The values in this table are change in volume per atom and distance to the site's neighbours for 6 point defects in crystals that contain silicon, calculated in Quantum ESPRESSO 7.5 at the vdW-DF3-opt2 level.

\begin{tabular}{lrrrr}
\hline
crystal & crystal structure & defect & change in volume (\%) & mean distance to neighbours (Å) \\
\hline
AlAgSiO4 & I-4 & Ge-doped, cell of 35 atoms & 1.7 & 1.79 \\
SiC & P6\_3mc & 25\% Ag & 8.4 & 2.17 \\
CoSi2 & fluorite & Rh-doped, cell of 24 atoms & 1.1 & 2.35 \\
CdCuAgSiTe4 & I-4 & Ga-doped, cell of 40 atoms & 0.2 & 2.65 \\
Si & Ia-3 & Bi-doped, cell of 64 atoms & 1.0 & 2.71 \\
BaSi2 & CdI2 type & 16.7\% Na & -1.3 & 3.22 \\
\hline
\end{tabular}

In most cases, a crystal whose change in volume per atom is larger has a distance to the site's neighbours that is smaller. An example that does not fit is SiC with 25% Ag against Ge-doped AlAgSiO4: 8.4 % against 1.7 % in change in volume per atom, but 2.17 Å against 1.79 Å in distance to the site's neighbours, so the distance to the site's neighbours of SiC with 25% Ag is larger. The largest distance to the site's neighbours in the table belongs to BaSi2 with 16.7% Na (3.22 Å), and the smallest to Ge-doped AlAgSiO4 (1.79 Å).